## Elastic constant C11, c-axis phonon-limited resistivity at 300 K and shear modulus of crystals that contain vanadium

The elastic constant C11, c-axis phonon-limited resistivity at 300 K and shear modulus given below were computed for 13 crystals that contain vanadium at the r2SCAN level, with the unnamed plane-wave code used for all runs.

\begin{tabular}{lrrrr}
\hline
crystal & structure & C11 (GPa) & c-axis phonon-limited resistivity at 300 K (μΩ cm) & shear modulus (GPa) \\
\hline
VSi2 & I4/mmm & 258.4 & 13 & 139.03 \\
HfVB2 & P4/mmm & 339.6 & 10 & 119.06 \\
TiVMoC2 & R3m & 467.7 & 19 & 144.48 \\
TaVC & P3m1 & 470.1 & 20 & 126.06 \\
TaVN & P3m1 & 480.1 & 16 & 132.30 \\
VMoC & P3m1 & 511.6 & 10 & 152.44 \\
TaVC2 & P-3m1 & 523.5 & 20 & 185.30 \\
Ta2VN3 & P-62m & 556.0 & 23 & 190.82 \\
VWC2 & P-3m1 & 559.0 & 30 & 215.06 \\
TiVCN & P3m1 & 561.9 & 20 & 150.75 \\
VWC2 & P-6m2 & 597.4 & 161 & 200.10 \\
VWN2 & P-6m2 & 693.6 & 14 & 239.22 \\
VB2 & P6/mmm & 718.8 & 7 & 256.34 \\
\hline
\end{tabular}

In this set of crystals, elastic constant C11 and c-axis phonon-limited resistivity at 300 K do not appear to be related in any clear way.